The table below lists the density of states near the Fermi level and change in volume per atom of 15 lanthanum-doped crystals. All values were calculated with PBEsol in the unnamed plane-wave code.

| crystal | crystal structure | defect | DOS within 0.4 eV of the Fermi level (states/eV per atom) | change in volume (%) |
|---|---|---|---|---|
| AcN | wurtzite | La-doped, cell of 36 atoms | 0.100 | −0.7 |
| CaPbH4 | Pmn2_1 | La-doped, cell of 24 atoms | 0.120 | 2.1 |
| Ca3As2P | P-62m | La-doped, cell of 36 atoms | 0.147 | 0.7 |
| Ba6NO3F2 | C2/m | La-doped, cell of 36 atoms | 0.227 | −1.5 |
| ThSc3As4 | Pm-3m | La-doped, cell of 32 atoms | 0.265 | 0.2 |
| TaIrO4 | Pmn2_1 | La-doped, cell of 24 atoms | 0.270 | 5.7 |
| ThCu2Si2 | I4/mmm | La-doped, cell of 25 atoms | 0.278 | 0.4 |
| ThWB4 | Cmmm | La-doped, cell of 24 atoms | 0.281 | 0.3 |
| WN | WC type | La-doped, cell of 36 atoms | 0.405 | 4.6 |
| MoP | WC type | La-doped, cell of 36 atoms | 0.429 | 3.7 |
| ThSbTe | P4/nmm | La-doped, cell of 24 atoms | 0.480 | 0.5 |
| Y5Si3 | P6_3/mcm | La-doped, cell of 32 atoms | 0.692 | 1.1 |
| Th5Bi3 | P6_3/mcm | La-doped, cell of 32 atoms | 1.221 | 0.0 |
| Pa | fcc | La-doped, cell of 27 atoms | 1.903 | 0.6 |
| Pa3Sb4 | I-43d | La-doped, cell of 28 atoms | 2.085 | 1.2 |

The change in volume per atom is largest for La-doped TaIrO4 (5.7 %) and smallest for La-doped Ba6NO3F2 (−1.5 %). The density of states near the Fermi level and the change in volume per atom do not appear to be related in any clear way for these crystals. La-doped ThSc3As4 and La-doped TaIrO4 have nearly the same density of states near the Fermi level (0.265 states/eV per atom and 0.270 states/eV per atom) but clearly different changes in volume per atom: 0.2 % and 5.7 %.